# Results of a calculation of minimum direct gaps for crystals of space group R3

For this numerical experiment the minimum direct gaps of 8 crystals of space group R3 were calculated with r2SCAN, using VASP, and the results are collected in the following table. Before these calculations, the crystal structures had been relaxed with LDA. No calculation was needed for the mean atomic mass, which is obtained directly from the chemical formula.

```
crystal    mean atomic mass (u)  minimum direct gap (eV)
Sc3GaO6                    30.1                      5.1
Mg2HfGeO6                  39.6                      5.0
Mg2ZrGeO6                  30.8                      4.9
Mg2TiGeO6                  26.5                      3.9
SnPbBi2O6                  84.0                      2.7
Al2GaInS6                  43.1                      2.6
AlGa2InS6                  47.4                      1.9
HfTiMn2O6                  43.2                      1.3
```

At the upper end of the minimum direct gap values stands Sc3GaO6 with 5.1 eV, and at the lower end stands HfTiMn2O6 with 1.3 eV. The mean atomic mass and the minimum direct gap broadly move in opposite directions, so that crystals whose mean atomic mass is higher usually have a smaller minimum direct gap. An exception to the trend appears when Mg2HfGeO6 is compared with Mg2TiGeO6. The mean atomic mass of Mg2HfGeO6, 39.6 u, is higher than that of Mg2TiGeO6, 26.5 u, and still its minimum direct gap is larger, 5.0 eV against 3.9 eV. Another exception is found when SnPbBi2O6 is compared with HfTiMn2O6. With 84.0 u against 43.2 u, SnPbBi2O6 has the higher mean atomic mass of the two, yet its minimum direct gap is larger, namely 2.7 eV as opposed to 1.3 eV for HfTiMn2O6. The series Mg2TiGeO6 3.9 eV, Mg2ZrGeO6 4.9 eV, Mg2HfGeO6 5.0 eV differs only in one element, which moves down a group of the periodic table, and the minimum direct gap grows with every step.